Point defects in crystals that contain tantalum and their density of states near the Fermi level, change in volume per atom and distance to the site's neighbours

For 11 point defects in crystals that contain tantalum, the density of states near the Fermi level, change in volume per atom and distance to the site's neighbours were calculated with PBE, using Quantum ESPRESSO. The results are given in the following table.

| crystal | crystal structure | defect | DOS within 0.4 eV of the Fermi level (states/eV per atom) | change in volume (%) | mean distance to neighbours (Å) |
|---|---|---|---|---|---|
| TaMo2N3 | Pmm2 | 25% Nb | 0.4 | −0.1 | 2.208 |
| Ta2W2Mo | I4mm | 25% Nb, +3% biaxial strain in the (001) plane | 0.6 | −0.1 | 3.018 |
| ZrHfTa2Si4 | Pmm2 | 12.5% Nb, +2% biaxial strain in the (001) plane | 0.5 | −0.1 | 2.883 |
| TaNbC2 | P-6m2 | O-doped, cell of 32 atoms | 0.2 | 0.1 | 2.386 |
| TiTaSi4 | F222 | 25% Nb | 0.3 | 0.1 | 2.705 |
| TaWN2 | Pmm2 | 25% Hf, +1% biaxial strain in the (010) plane | 0.3 | 1.1 | 2.259 |
| Ta3Al5 | Pmmm | 16.7% Zr, +1.2% biaxial strain in the (010) plane | 0.5 | 1.2 | 2.901 |
| TaMoN2 | P-3m1 | 25% C | 0.3 | 1.5 | 2.211 |
| Ti3TaSi8 | Amm2 | 12.5% Sb | 0.5 | 6.9 | 2.767 |
| TaMo5 | Cmmm | 20% Pb | 0.9 | 7.7 | 2.878 |
| TiTaNbN3 | P-6m2 | 25% Bi | 0.4 | 7.8 | 2.819 |

Ordering the crystals by change in volume per atom did not bring their density of states near the Fermi level into any evident pattern.